Listed here are formation energy, effective electron mass and mean nearest-neighbour distance for 12 crystals that contain tantalum. The values were obtained from calculations with PBE in the unnamed code.

```
crystal                   formation energy (eV/atom)  electron mass (mₑ)  mean nearest-neighbour distance (Å)
TaSbP4O10 (Pc)                                 −1.67                 2.1                                 1.67
TaNb2AsO10 (Amm2)                              −2.25                 2.6                                 1.82
Ca2TaSbO6 (I4/m)                               −2.43                 0.6                                 2.12
ScTaPb2O6 (Fm-3m)                              −2.34                 0.3                                 2.19
TaNbSbAsO10 (Amm2)                             −1.86                 1.1                                 1.83
KTaO3 (cubic perovskite)                       −2.66                 0.4                                 2.18
Ta2NbPO10 (Amm2)                               −2.48                 2.0                                 1.76
TaNbAg2O6 (P4/m)                               −1.90                 0.4                                 2.12
Y2TaNO8 (Cm)                                   −2.13                 1.7                                 1.83
TaAg2AsO6 (R-3)                                −1.28                 0.5                                 1.99
LaTa2AlS8 (Cm)                                 −1.11                 0.8                                 2.34
Ta2O5 (Pmmn)                                   −2.84                 0.5                                 1.91
```

Crystals with a larger mean nearest-neighbour distance mostly have a smaller effective electron mass. Not all crystals follow this pattern. For LaTa2AlS8, the mean nearest-neighbour distance is 2.34 Å and thus larger than the 2.12 Å of TaNbAg2O6, while the effective electron mass of LaTa2AlS8 (0.8 mₑ) is larger than that of TaNbAg2O6 (0.4 mₑ).